# Calculated shear modulus and Poisson's ratio across crystals that contain rhodium

Here we have 13 crystals that contain rhodium. Their shear modulus and Poisson's ratio were computed with PET-MAD-S 1.6, using UPET 0.3.1.

```
crystal         structure  shear modulus (GPa)  Poisson's ratio
Hf2Rh              I4/mcm                28.22           0.3991
PtRhMo6            P4/mmm                58.57           0.3818
Cu3Rh          Cu3Au type                58.62           0.3233
CuRh3          Cu3Au type                88.07           0.3213
RhIrMo6             P-4m2                84.22           0.3204
Rh9Mo               P-6m2               106.81           0.3102
Li2AlRh             F-43m                38.54           0.2980
AlGaRh2              R-3m                87.46           0.2927
Hf3Rh3SiGe2           P-6                82.55           0.2797
Ti2Al2RhIrRu2        I4mm               109.07           0.2590
TiV3Rh12            Im-3m               135.92           0.2557
Al2RhRu            P4/mmm               118.88           0.2503
Al4Rh3Ru            Im-3m               115.16           0.2419
```

The shear modulus and the Poisson's ratio tend to move in opposite directions: where the shear modulus is higher, the Poisson's ratio is mostly lower. The tendency does not hold for CuRh3 compared with Li2AlRh. Although the shear modulus of CuRh3 is higher, at 88.07 GPa against 38.54 GPa, its Poisson's ratio of 0.3213 is higher than the 0.2980 of Li2AlRh. Of all entries, Hf2Rh has the highest Poisson's ratio, at 0.3991, and Al4Rh3Ru the lowest, at 0.2419. The 3 crystals that contain ruthenium have a mean Poisson's ratio of 0.2504, and the others one of 0.3182.